Here 8 crystals of space group I-42d that contain sulfur are listed with lattice parameter c, volume per atom and density. These values were calculated in SIESTA with LDA.

```
crystal   c (Å)  volume per atom (Å³)  density (g/cm³)
GaAuS2   10.616                20.556            6.681
AlAuS2   10.584                20.206            5.918
AgGaS2   10.447                20.646            4.860
GaCuS2   10.439                17.956            4.564
AlAgS2   10.376                20.326            4.064
SnS2     10.534                25.338            3.994
AlCuS2   10.424                17.827            3.601
LiAlS2   10.109                19.074            2.134
```

The lattice parameter c is largest for GaAuS2 (10.616 Å). It is smallest for LiAlS2 (10.109 Å). The table shows a tendency. As the density grows, the lattice parameter c mostly grows as well. The tendency fails for GaCuS2 and SnS2. The density is 4.564 g/cm³ for GaCuS2 and 3.994 g/cm³ for SnS2. The lattice parameter c is 10.439 Å for GaCuS2 and 10.534 Å for SnS2, so that of GaCuS2 is smaller. Along AlCuS2 10.424 Å, AlAgS2 10.376 Å, AlAuS2 10.584 Å, one element moves down its group. The lattice parameter c goes up at some steps and down at others. Averaged over the 4 crystals that contain aluminium, the lattice parameter c is 10.373 Å. Averaged over the others, it is 10.509 Å.